Calculated mean nearest-neighbour distance and density for crystals that contain mercury

For 10 crystals that contain mercury, I calculated the mean nearest-neighbour distance and density with MACE-MPA-0+D3(BJ) in MACE, and the results are in the table below. The mean atomic mass in the table is not a calculated result. It follows directly from the formula.

| crystal | structure | mean nearest-neighbour distance (Å) | mean atomic mass (u) | density (g/cm³) |
|---|---|---|---|---|
| HgO | P3_221 | 2.08 | 108.3 | 10.677 |
| HgCdTe2 | Cm | 2.83 | 142.1 | 6.698 |
| BeCd2HgTe4 | Pmm2 | 2.64 | 118.1 | 6.224 |
| Cd4HgTe5 | Cm | 2.83 | 128.8 | 6.087 |
| Zn3CdHgSe5 | Imm2 | 2.50 | 90.4 | 5.956 |
| Zn3HgTe2S2 | Cm | 2.46 | 89.5 | 5.919 |
| Al2HgSiO6 | P-3m1 | 1.86 | 37.9 | 5.696 |
| Cd7HgTe2S6 | P3m1 | 2.58 | 89.7 | 5.386 |
| BeCd2HgS4 | Pmm2 | 2.31 | 70.3 | 5.331 |
| MgCd2HgS4 | Cm | 2.49 | 72.2 | 4.854 |

On the whole, the mean atomic mass rises with the mean nearest-neighbour distance in this table. Compare MgCd2HgS4 with HgO. The mean nearest-neighbour distance of MgCd2HgS4 is larger (2.49 Å against 2.08 Å), and still its mean atomic mass of 72.2 u is lower than that of HgO, which is 108.3 u.